Calculated values of minimum direct gap and surface energy for 11 films that contain hafnium are collected in the table. The calculations used PBEsol in GPAW.

| crystal | crystal structure | film | minimum direct gap (eV) | surface energy (J/m²) |
|---|---|---|---|---|
| Cs2HfCl6(111) | Fm-3m | 17.9 Å | 4.2 | 0.06 |
| BaSrHf2O6(100) | I-42m | 11.6 Å | 3.8 | 1.33 |
| ZrHfO4(100) | Pmmn | 3.6 Å | 3.7 | 1.00 |
| HfGeO4(100) | I-4m2 | 7.7 Å | 3.1 | 1.01 |
| Sr2HfTiO6(100) | I4/m | 8.4 Å | 3.0 | 1.23 |
| HfTiO4(001) | P2_1 | 10.1 Å | 2.7 | 2.60 |
| HfO2(010) | P2_1/c | 10.4 Å | 1.9 | 2.76 |
| Cs2HfS3(010) | P2_1/m | 5.8 Å | 1.8 | 0.32 |
| HfSnS4(110) | Imma | 10.2 Å | 1.1 | 0.43 |
| ZrHfSe4(100) | I-4m2 | 5.3 Å | 0.9 | 0.28 |
| HfTiSe4(110) | I4_1/amd | 9.3 Å | 0.8 | 0.25 |

With 2.76 J/m², HfO2(010) has the highest surface energy in the table, while Cs2HfCl6(111) has the lowest, 0.06 J/m². Here, knowing the minimum direct gap of a crystal says little about its surface energy. Taking the 6 crystals that contain oxygen as one group, their mean surface energy is 1.66 J/m², against 0.27 J/m² for the rest.